Calculated density, maximum zone-centre phonon frequency without LO shift and lattice parameter a of crystals with the rock-salt structure

The table lists the density, maximum zone-centre phonon frequency without LO shift and lattice parameter a of 10 crystals with the rock-salt structure, calculated with SevenNet-0 in SevenNet 0.13.0.

\begin{tabular}{lrrr}
\hline
crystal & density (g/cm³) & max. phonon at Γ, no LO shift (cm⁻¹) & a (Å) \\
\hline
MgO & 3.5 & 326 & 4.25 \\
YP & 4.3 & 230 & 5.68 \\
LaP & 5.1 & 171 & 6.05 \\
CrN & 6.1 & 244 & 4.16 \\
VN & 6.1 & 272 & 4.13 \\
NiO & 6.6 & 241 & 4.22 \\
GdS & 7.1 & 208 & 5.60 \\
CeO & 8.4 & 249 & 4.98 \\
LuS & 8.8 & 229 & 5.38 \\
TaN & 15.0 & 407 & 4.42 \\
\hline
\end{tabular}

The largest lattice parameter a in the table is that of LaP, 6.05 Å, and the smallest is that of VN, 4.13 Å. The maximum zone-centre phonon frequency without LO shift and the lattice parameter a tend to change in opposite directions: crystals with a higher maximum zone-centre phonon frequency without LO shift mostly have a smaller lattice parameter a. TaN has a higher maximum zone-centre phonon frequency without LO shift than CrN (407 cm⁻¹ against 244 cm⁻¹), but its lattice parameter a is larger (4.42 Å against 4.16 Å). For the 3 crystals that contain nitrogen, the mean lattice parameter a is 4.24 Å. The rest have a mean of 5.17 Å.